### Results for crystals of space group P3m1 that contain selenium: volume per atom and formation energy

I have now computed volume per atom and formation energy for 15 crystals of space group P3m1 that contain selenium with vdW-DF-cx, running SIESTA 5.4.2, and the results are collected in the following table. Calculations of this kind do not show whether all of these crystals can be made, and some of them exist only on paper.

```
crystal       volume per atom (Å³)  formation energy (eV/atom)
Ga3InTe2Se2                 28.897                      -0.422
CdHgSeS                     26.721                      -0.485
Zr2TiTa2Se10                22.894                      -1.106
GaInSe2                     27.775                      -0.540
Pt4Te3Se3S2                 21.264                      -0.336
Ba3SiSe                     37.796                      -0.950
ZnCdSeS                     23.565                      -0.670
ZnHgSe2                     26.751                      -0.397
Ca3SiSe                     28.003                      -0.934
Pt4Se3SO4                   14.689                      -0.396
Ti4Te3Se3S2                 22.407                      -1.151
Mg6Se5S                     26.520                      -1.352
Sr3SiSe                     33.496                      -0.934
BiAsSe2                     26.837                      -0.218
MoSnTeSe3                   24.111                      -0.323
```

I see no clear relation between volume per atom and formation energy in this table. Although CdHgSeS (26.721 Å³) and Mg6Se5S (26.520 Å³) are nearly equal in volume per atom, they differ clearly in formation energy, with -0.485 eV/atom and -1.352 eV/atom respectively. For the 3 entries that contain silicon, I get a mean volume per atom of 33.098 Å³. The other crystals give a mean of 24.369 Å³. Among these results, Pt4Se3SO4 has the smallest volume per atom (14.689 Å³) and Ba3SiSe the largest volume per atom (37.796 Å³).